Here are 6 crystals of space group P-1. We calculated their band gaps with PBE, using Quantum ESPRESSO 7.5. Before these runs, the structures had already been relaxed, using PBEsol. The mean atomic mass is here for reference. It's fixed by the formula, not computed.

| crystal | band gap (eV) | mean atomic mass (u) |
|---|---|---|
| Ta4S5O5 | 0.00 | 68.86 |
| Na2ZrSe3 | 1.21 | 62.35 |
| KMoS2 | 0.90 | 49.79 |
| Nb4S5O5 | 0.00 | 43.71 |
| Zn2Al3 | 0.00 | 42.34 |
| Sc6Al4GaInN12 | 1.15 | 30.43 |

What about the mean atomic mass and the band gap? In this table I don't see a clear link between them.